Crystals of three elements: volume per atom and density

The table lists the volume per atom and density of 13 crystals of three elements, which we calculate with PBEsol in VASP. The column for mean atomic mass follows directly from each formula and involves no calculation of the crystal.

| crystal | structure | mean atomic mass (u) | volume per atom (Å³) | density (g/cm³) |
|---|---|---|---|---|
| HfRhSb | half-Heusler | 134.4 | 20.07 | 11.1 |
| In4Ag3Bi | Pm | 124.0 | 22.75 | 9.1 |
| Ag2PdSn | F-43m | 110.2 | 17.16 | 10.7 |
| NiSnSb2 | R3m | 105.2 | 27.59 | 6.3 |
| WMoC | Pca2_1 | 97.3 | 12.27 | 13.2 |
| InCuAg | P3m1 | 95.4 | 17.06 | 9.3 |
| MgCdSe2 | P3m1 | 73.7 | 27.20 | 4.5 |
| Cu2PSe | R-3m | 59.3 | 14.81 | 6.6 |
| ScRuP | P-62m | 59.0 | 14.58 | 6.7 |
| Ti2Si3Ge | C222_1 | 42.1 | 14.22 | 4.9 |
| Sr3P2O8 | R-3m | 34.8 | 12.66 | 4.6 |
| Al4CdO7 | C2/c | 27.7 | 12.24 | 3.8 |
| Na2NiO2 | Cmc2_1 | 27.3 | 11.72 | 3.9 |

- Where the mean atomic mass is higher, the density is usually higher too.
- In4Ag3Bi and WMoC run against this tendency: In4Ag3Bi has the higher mean atomic mass of the two (124.0 u against 97.3 u), yet its density, 9.1 g/cm³, is lower than that of WMoC, 13.2 g/cm³.
- Although the atoms of In4Ag3Bi are heavier than those of WMoC, In4Ag3Bi has the lower density. Density is mean atomic mass over volume per atom, and the volume per atom of In4Ag3Bi (22.75 Å³) exceeds that of WMoC (12.27 Å³).
- The 3 crystals that contain oxygen have a mean density of 4.1 g/cm³, the others one of 8.2 g/cm³.